# Summary: volume per atom, density and band gap of crystals of space group C2/m

I calculated the volume per atom, density and band gap of 10 crystals of space group C2/m with PBEsol, using Quantum ESPRESSO, and the values are collected below. The mean atomic mass requires no calculation beyond the formula itself.

```
crystal    volume per atom (Å³)  density (g/cm³)  mean atomic mass (u)  band gap (eV)
LaYO3                     14.72              6.2                  55.2           3.92
NaN3                      14.50              1.9                  16.3           3.91
YAl2Cu3O6                 11.43              5.2                  35.8           2.01
CrPb2O5                   15.97              7.1                  68.3           1.58
AlGaCu2O4                 10.41              5.7                  36.0           1.41
HfTa2NbC4                 11.24             12.6                  85.2           0.00
Zr2HfCN2                  11.97              9.3                  66.8           0.00
In2Au3Sb                  20.97             12.4                 157.1           0.00
V3Te4                     21.21              7.4                  94.7           0.00
ZrHfC2                    12.48              9.8                  73.4           0.00
```

- Broadly, the band gap falls as the density rises across the table, though not in every case.
- LaYO3 and YAl2Cu3O6 go against this. LaYO3 has the higher density of the two (6.2 g/cm³ against 5.2 g/cm³), but its band gap of 3.92 eV is larger than the 2.01 eV of YAl2Cu3O6.
- The mean band gap is 0.00 eV for the 3 crystals that contain hafnium and 1.83 eV for the remaining ones.

With PBEsol, calculated band gaps usually come out smaller than measured values.